## Calculated Young's modulus, mean nearest-neighbour distance, Debye temperature and longitudinal speed of sound of crystals of space group Fmm2

Calculations with SevenNet-0 in SevenNet were carried out for 7 crystals of space group Fmm2. The table gives the resulting Young's modulus, mean nearest-neighbour distance, Debye temperature and longitudinal speed of sound.

<table>
<tr><th>crystal</th><th>Young's modulus (GPa)</th><th>mean nearest-neighbour distance (Å)</th><th>elastic Debye temperature (K)</th><th>longitudinal speed of sound (km/s)</th></tr>
<tr><td>La3Fe4Os4B6</td><td>155.98</td><td>2.27</td><td>326</td><td>5.1</td></tr>
<tr><td>TiTaNbAl9</td><td>73.10</td><td>2.70</td><td>309</td><td>5.6</td></tr>
<tr><td>Co5Ir3</td><td>145.68</td><td>2.52</td><td>274</td><td>4.6</td></tr>
<tr><td>GaIn3As2P2</td><td>60.60</td><td>2.50</td><td>242</td><td>4.1</td></tr>
<tr><td>MgAg2GeSe2S2</td><td>31.59</td><td>2.41</td><td>184</td><td>3.7</td></tr>
<tr><td>CuAg6Pd5Sn4</td><td>44.67</td><td>2.84</td><td>162</td><td>3.5</td></tr>
<tr><td>Ag2HgGeSe2S2</td><td>27.53</td><td>2.43</td><td>150</td><td>3.2</td></tr>
</table>

In most cases, a crystal with a higher longitudinal speed of sound also has a higher Debye temperature. The tendency does not hold for TiTaNbAl9 and La3Fe4Os4B6. Although the longitudinal speed of sound of TiTaNbAl9 is higher (5.6 km/s, compared with 5.1 km/s), its Debye temperature of 309 K is lower than the 326 K of La3Fe4Os4B6. TiTaNbAl9 shows the highest longitudinal speed of sound, 5.6 km/s, whereas Ag2HgGeSe2S2 shows the lowest, 3.2 km/s.